Crystals of three elements: maximum atomic spin moments

The table lists maximum atomic spin moments for 11 crystals of three elements, calculated at the OFR2 level with VASP. Unlike the other columns, the mean atomic mass is fixed by the formula alone.

| crystal | max. spin moment of an atom (μB) | mean atomic mass (u) |
|---|---|---|
| Mg2NiO3 (Immm) | 1.5 | 25.88 |
| MnPd2Sn (Heusler) | 4.0 | 96.62 |
| MnInCo2 (Heusler) | 3.0 | 71.91 |
| NiBiO3 (Imma) | 0.8 | 63.13 |
| MnAu2Sn (Heusler) | 4.0 | 141.90 |
| MgVN2 (P6_3/mmc) | 0.8 | 25.82 |
| MnAg2Sn (Heusler) | 4.0 | 97.35 |
| MnPt2Sn (Heusler) | 3.9 | 140.95 |
| Ti3VN4 (Pm-3m) | 1.2 | 31.32 |
| GdMg2Pt9 (R-3m) | 6.6 | 163.47 |
| MnFe2Co (P4/mmm) | 2.5 | 56.39 |

A mean maximum atomic spin moment of 4.0 μB holds for the 4 crystals that contain tin, compared with 2.3 μB for the others. Where the maximum atomic spin moment is larger, the mean atomic mass is usually higher too. The trend does not hold for Mg2NiO3 and NiBiO3: with a larger maximum atomic spin moment (1.5 μB against 0.8 μB), Mg2NiO3 has a lower mean atomic mass (25.88 u against 63.13 u).